Mean nearest-neighbour distance, maximum zone-centre phonon frequency without LO shift, band gap and density of crystals that contain lanthanum

For 6 crystals that contain lanthanum, mean nearest-neighbour distance, maximum zone-centre phonon frequency without LO shift, band gap and density were calculated with rev-vdW-DF2 using VASP 6.6.1. The results are listed below.

```
crystal    structure  mean nearest-neighbour distance (Å)  max. phonon at Γ, no LO shift (cm⁻¹)  band gap (eV)  density (g/cm³)
La2GeCl2        R-3m                               2.9678                                201.01          0.358             4.61
LaTeCl        P6_3mc                               3.0125                                186.27          2.138             5.03
La2GeBr2        R-3m                               3.0701                                183.19          0.396             5.10
LaPd3     Cu3Au type                               2.9664                                156.61          0.000            10.31
LaZn3     Cu3Au type                               3.1416                                148.14          0.000             6.34
LaIn3     Cu3Au type                               3.3664                                140.48          0.000             7.44
```

In most pairs of crystals, the one with the larger band gap also has the higher maximum zone-centre phonon frequency without LO shift. Compare LaTeCl and La2GeCl2: LaTeCl has the larger band gap (2.138 eV, 0.358 eV), yet its maximum zone-centre phonon frequency without LO shift of 186.27 cm⁻¹ is lower than that of La2GeCl2, 201.01 cm⁻¹.